Gold-doped crystals: substitution energy and density of states near the Fermi level

This table covers 13 gold-doped crystals. Its columns give the substitution energy and density of states near the Fermi level, computed with PBE using GPAW.

| crystal | crystal structure | defect | substitution energy (eV) | DOS within 0.4 eV of the Fermi level (states/eV per atom) |
|---|---|---|---|---|
| Li2AgSn | F-43m | Au-doped, cell of 32 atoms | −0.63 | 0.262 |
| Cu | fcc | Au-doped, cell of 27 atoms | −0.02 | 0.295 |
| In2FeS4 | spinel | Au-doped, cell of 28 atoms | 0.52 | 0.308 |
| InAg | WC type | Au-doped, cell of 36 atoms | −0.25 | 0.335 |
| Al3Rh | P4/mmm | Au-doped, cell of 32 atoms | 1.40 | 0.407 |
| Al2NiRu | Heusler | Au-doped, cell of 32 atoms | 1.10 | 0.414 |
| ZrRuP | P-62m | Au-doped, cell of 27 atoms | 1.43 | 0.532 |
| SrPt2 | cubic Laves | Au-doped, cell of 24 atoms | 0.38 | 0.569 |
| PdSe2 | Pa-3 | Au-doped, cell of 24 atoms | 0.92 | 0.572 |
| PdIrGe | P4/nmm | Au-doped, cell of 24 atoms | 0.38 | 0.608 |
| MnPt3 | Cu3Au type | Au-doped, cell of 32 atoms | 1.65 | 0.895 |
| RuMo | WC type | Au-doped, cell of 36 atoms | 0.30 | 0.909 |
| Zr2Ni | I4/mcm | Au-doped, cell of 24 atoms | −0.06 | 1.204 |

Au-doped Zr2Ni has the highest density of states near the Fermi level here, 1.204 states/eV per atom. Au-doped Li2AgSn has the lowest, 0.262 states/eV per atom. Put the substitution energy next to the density of states near the Fermi level. No clear pattern shows up in this set. We treat the defects as neutral. Each energy assumes the atoms come from or go to the pure elements.